Computed effective electron mass, mean nearest-neighbour distance and effective hole mass for crystals that contain silver

The values in this table come from PBEsol calculations in GPAW and cover the effective electron mass, mean nearest-neighbour distance and effective hole mass of 9 crystals that contain silver.

```
crystal     structure  electron mass (mₑ)  mean nearest-neighbour distance (Å)  hole mass (mₑ)
NaLiAg6I8       F-43m                 0.2                                2.816           0.526
NaAgBr2        P4/mmm                 0.2                                2.883           0.566
Li2AgSbBr6      Fm-3m                 0.3                                2.945           0.276
K4AgAuSbAs         Cm                 0.3                                2.982           1.411
Rb2AgBiCl6      Fm-3m                 0.4                                2.856           0.376
Cs2LiAgCl4       P4mm                 0.4                                2.700           1.624
CuAgSb2S4      Pmn2_1                 0.6                                2.375           1.839
TaNbAg2O6          R3                 0.6                                2.012           1.718
Cs3AgGe4         Pmmn                 0.8                                2.944           0.391
```

Crystals with a larger mean nearest-neighbour distance mostly have a smaller effective hole mass. The tendency does not hold between K4AgAuSbAs and Rb2AgBiCl6: the mean nearest-neighbour distance is 2.982 Å for K4AgAuSbAs and 2.856 Å for Rb2AgBiCl6, but the effective hole mass is 1.411 mₑ for K4AgAuSbAs and 0.376 mₑ for Rb2AgBiCl6, so K4AgAuSbAs has the larger effective hole mass. For Li2AgSbBr6 and K4AgAuSbAs, the effective hole mass differs clearly (0.276 mₑ and 1.411 mₑ), although the mean nearest-neighbour distance is nearly the same (2.945 Å and 2.982 Å).